# Films with (100) faces that contain oxygen: minimum direct gap and surface energy

Calculated values of minimum direct gap and surface energy for 8 films with (100) faces that contain oxygen follow. All runs used r2SCAN in the unnamed plane-wave code.

```
crystal        crystal structure    film  minimum direct gap (eV)  surface energy (J/m²)
Sc2O3(100)                  C2/m   5.6 Å                    4.346                  1.043
ZrO2(100)                 P2_1/c   5.1 Å                    3.970                  1.591
SrTiO3(100)               I4/mcm   5.6 Å                    3.543                  1.067
ZrHfO4(100)                 P2_1  10.2 Å                    4.048                  1.804
SiGeO4(100)                 P2_1  13.0 Å                    2.031                  1.529
Ba2Cu2O3(100)               C2/m  12.9 Å                    2.245                  0.553
HfO2(100)               P4_2/nmc   9.0 Å                    3.833                  1.717
PbO2(100)                   Pbcn  10.1 Å                    0.504                  1.291
```

Surface energy and minimum direct gap show no clear relation in this table. Sc2O3(100) has the largest minimum direct gap in the table (4.346 eV), and PbO2(100) has the smallest (0.504 eV).